This section turns to 12 crystals of three elements, whose net spin moments per atom were computed with WC as implemented in GPAW 26.7.0 and are listed in the table that follows. The crystal structures used in these calculations had previously been relaxed with r2SCAN. The mean atomic mass listed in the table is not a result of the calculations but follows directly from the chemical formula.

```json
[
  {"crystal": "TiCu2O4", "structure": "spinel", "net moment per atom (μB)": 0.28, "mean atomic mass (u)": 34.14},
  {"crystal": "NbCo2Pt", "structure": "Heusler", "net moment per atom (μB)": 0.25, "mean atomic mass (u)": 101.46},
  {"crystal": "Y3TiO6", "structure": "P-62m", "net moment per atom (μB)": 0.08, "mean atomic mass (u)": 41.06},
  {"crystal": "NbAlCo2", "structure": "Heusler", "net moment per atom (μB)": 0.50, "mean atomic mass (u)": 59.44},
  {"crystal": "CrAuO2", "structure": "R-3m", "net moment per atom (μB)": 0.75, "mean atomic mass (u)": 70.24},
  {"crystal": "TiCo4W", "structure": "R-3m", "net moment per atom (μB)": 0.33, "mean atomic mass (u)": 77.91},
  {"crystal": "NaNiO2", "structure": "C2/m", "net moment per atom (μB)": 0.25, "mean atomic mass (u)": 28.42},
  {"crystal": "KNiF3", "structure": "cubic perovskite", "net moment per atom (μB)": 0.00, "mean atomic mass (u)": 30.96},
  {"crystal": "NbCo2Ir", "structure": "Heusler", "net moment per atom (μB)": 0.53, "mean atomic mass (u)": 100.75},
  {"crystal": "LiCu2F4", "structure": "spinel", "net moment per atom (μB)": 0.14, "mean atomic mass (u)": 30.00},
  {"crystal": "MoBiF6", "structure": "R-3", "net moment per atom (μB)": 0.38, "mean atomic mass (u)": 52.36},
  {"crystal": "Cu3Si4O12", "structure": "Im-3", "net moment per atom (μB)": 0.05, "mean atomic mass (u)": 26.05}
]
```

On the whole, crystals with a larger net spin moment per atom also tend to have a higher mean atomic mass, although the tendency is not without exceptions. The comparison between NbAlCo2 and NbCo2Pt does not fit this picture. The net spin moment per atom of NbAlCo2 is 0.50 μB, larger than the 0.25 μB of NbCo2Pt, but the mean atomic mass of NbAlCo2 is lower, at 59.44 u compared with 101.46 u. Another case runs against the trend. Although the net spin moment per atom of NaNiO2 is larger than that of Y3TiO6 (0.25 μB versus 0.08 μB), the mean atomic mass of NaNiO2 is lower, at 28.42 u compared with 41.06 u. The largest net spin moment per atom in the table is found for CrAuO2, namely 0.75 μB, and the smallest for KNiF3, namely 0.00 μB.